8 crystals that contain tellurium. Columns: minimum direct gap and volume per atom. Values calculated with r2SCAN+D3(BJ)+SOC, run in the unnamed plane-wave code.

| crystal | structure | minimum direct gap (eV) | volume per atom (Å³) |
|---|---|---|---|
| MgTe | rock salt | 2.72 | 25.75 |
| ZnTe | zinc blende | 1.61 | 28.06 |
| Al4TeSeS2 | P3m1 | 1.46 | 24.73 |
| ScSiTe3 | P-31m | 1.05 | 30.49 |
| MgZn3Te2Se2 | P3m1 | 0.75 | 26.22 |
| Ga4TeSeS2 | P3m1 | 0.55 | 24.37 |
| In4TeSeS2 | P3m1 | 0.32 | 29.37 |
| Zn3CdTe2Se2 | P3m1 | 0.17 | 26.64 |

Minimum direct gap versus volume per atom: no discernible pattern. ScSiTe3 has the largest volume per atom in the table, 30.49 Å³. Ga4TeSeS2 has the smallest, 24.37 Å³. Volume per atom along the group: Al4TeSeS2 24.73 Å³, Ga4TeSeS2 24.37 Å³, In4TeSeS2 29.37 Å³. Not monotonic.